The table below lists the volume per atom, density and degree of spin polarisation near the Fermi level of 12 crystals that contain barium, as calculated with LDA in VASP 6.6.1. The densities obtained with LDA are usually slightly too high, since this method usually gives volumes slightly smaller than measured.

| crystal | structure | volume per atom (Å³) | density (g/cm³) | degree of spin polarisation (%) |
|---|---|---|---|---|
| Ba2TaFeO6 | P4/mmm | 12.69 | 7.947 | 42.23 |
| BaMgVO4 | I4mm | 13.40 | 4.897 | 74.00 |
| BaLaFe2O6 | Fm-3m | 11.12 | 7.226 | 53.76 |
| BaFeO3 | cubic perovskite | 11.55 | 6.934 | 28.76 |
| BaVCdO4 | I4mm | 12.84 | 6.739 | 66.60 |
| BaMnO3 | cubic perovskite | 11.49 | 6.946 | 77.36 |
| BaCaVO4 | I4mm | 12.96 | 5.349 | 71.45 |
| Ba2TaRuO6 | P4/mmm | 12.92 | 8.389 | 4.39 |
| Ba2TiMnO6 | P4/mmm | 11.91 | 6.599 | 95.67 |
| Ba2GaFeO4F2 | I4/mmm | 12.36 | 6.747 | 73.79 |
| BaVO3 | cubic perovskite | 11.55 | 6.792 | 9.38 |
| Ba2NbRuO6 | P4/mmm | 12.75 | 7.353 | 2.22 |

In this set, the degree of spin polarisation near the Fermi level is highest for Ba2TiMnO6 and lowest for Ba2NbRuO6, with values of 95.67 % and 2.22 %. A higher degree of spin polarisation near the Fermi level tends to go with a lower density in this table. BaMnO3 and BaVCdO4 run against this tendency. Although BaMnO3 has the higher degree of spin polarisation near the Fermi level (77.36 %, compared with 66.60 % for BaVCdO4), its density of 6.946 g/cm³ is higher than the 6.739 g/cm³ of BaVCdO4. BaMgVO4 and Ba2GaFeO4F2 have nearly the same degree of spin polarisation near the Fermi level (74.00 % and 73.79 %), but clearly different values of the density (4.897 g/cm³ and 6.747 g/cm³).